Below are 6 crystals of space group F-43m with their band gap and volume per atom, as calculated using VASP 6.6.1 with PBE.

```
crystal   band gap (eV)  volume per atom (Å³)
ZnBe4Se            0.00                 11.46
YGeF5              0.59                 16.29
Si15Ge             0.55                 20.63
Sb2Te4O            0.00                 29.65
Sn4Se              0.00                 33.39
Hf2TiTe5           0.13                 54.11
```

No clear relation between band gap and volume per atom shows up in this table.